Summary: minimum direct gap, ionisation energy and surface energy of films that contain bismuth

The table lists the minimum direct gap, ionisation energy and surface energy of 12 films that contain bismuth, which I calculated with PBE in VASP 6.6.1.

```
crystal	crystal structure	film	minimum direct gap (eV)	ionisation energy (eV)	surface energy (J/m²)
CsBiF6(11-20)	R-3	4.1 Å	3.18	9.36	0.070
TaBiO4(110)	I4_1/amd	8.0 Å	3.03	7.38	0.568
LiBiI4(110)	Imma	6.3 Å	2.26	6.31	0.065
KBiS2(11-20)	R-3m	8.3 Å	2.10	4.49	0.268
Sc2BiN3(010)	Immm	4.8 Å	1.90	3.58	0.308
BiSbO4(010)	Cmmm	11.2 Å	1.21	5.99	0.368
GaBi(110)	zinc blende	4.6 Å	1.01	4.39	0.259
NaBiS2(100)	Fdd2	6.1 Å	1.01	4.85	0.559
Ge2BiSbTe5(010)	Cm	12.3 Å	0.70	4.70	0.105
BaLiBi(10-10)	P-62m	7.3 Å	0.41	2.78	0.536
Na3Li3Bi2(11-20)	P-6m2	13.0 Å	0.21	3.63	0.303
InBi(110)	zinc blende	9.7 Å	0.17	4.15	0.248
```

The highest ionisation energy I found is that of CsBiF6(11-20) (9.36 eV). The lowest ionisation energy is that of BaLiBi(10-10) (2.78 eV). Crystals with a larger minimum direct gap mostly have a higher ionisation energy as well. This does not hold for Sc2BiN3(010) and Ge2BiSbTe5(010). With 1.90 eV against 0.70 eV, Sc2BiN3(010) has the larger minimum direct gap, yet its ionisation energy is lower: 3.58 eV against 4.70 eV. I find a further exception in BiSbO4(010) and KBiS2(11-20). For BiSbO4(010) I get a minimum direct gap of 1.21 eV and an ionisation energy of 5.99 eV, whereas KBiS2(11-20), with the larger minimum direct gap of 2.10 eV, has an ionisation energy of 4.49 eV, which is lower.